Listed below are 13 films with (110) faces that contain oxygen together with their density of states near the Fermi level and net spin moment per atom. Each value is the result of a PBEsol calculation performed in VASP.

| crystal | crystal structure | film | DOS within 0.2 eV of the Fermi level (states/eV per atom) | net moment per atom (μB) |
|---|---|---|---|---|
| Ti3Se2O4(110) | – | 8 Å, Se at the surface | 0.649 | 0.10 |
| Cd3Cu2O5(110) | – | 9 Å, Cu at the surface | 0.513 | 0.06 |
| NiCuO4(110) | Imma | 6.0 Å | 0.508 | 0.17 |
| Mg3Ni2O5(110) | – | 7 Å, Ni at the surface | 0.476 | 0.40 |
| TiTaO4(110) | I4_1md | 4.7 Å | 0.455 | 0.17 |
| Mg2ZnFeO4(110) | – | 8 Å, Fe at the surface | 0.423 | 0.49 |
| NbVO4(110) | I4_1md | 9.4 Å | 0.423 | 0.33 |
| Zn2FeO3(110) | – | 9 Å, Fe at the surface | 0.392 | 0.67 |
| Mg3CuO4(110) | – | 12 Å, Cu at the surface | 0.370 | 0.09 |
| Mg3CoO4(110) | – | 12 Å, Co at the surface | 0.325 | 0.38 |
| Mg5Ni2O7(110) | – | 10 Å, Ni at the surface | 0.323 | 0.29 |
| Zn2NiO3(110) | – | 9 Å, Ni at the surface | 0.315 | 0.33 |
| Ti3SO5(110) | – | 10 Å, S at the surface | 0.179 | 0.02 |

No crystal in the table exceeds the density of states near the Fermi level of Ti3Se2O4(110), which is 0.649 states/eV per atom, and none falls below that of Ti3SO5(110), which is 0.179 states/eV per atom. The density of states near the Fermi level and the net spin moment per atom do not appear to be related in any systematic way here.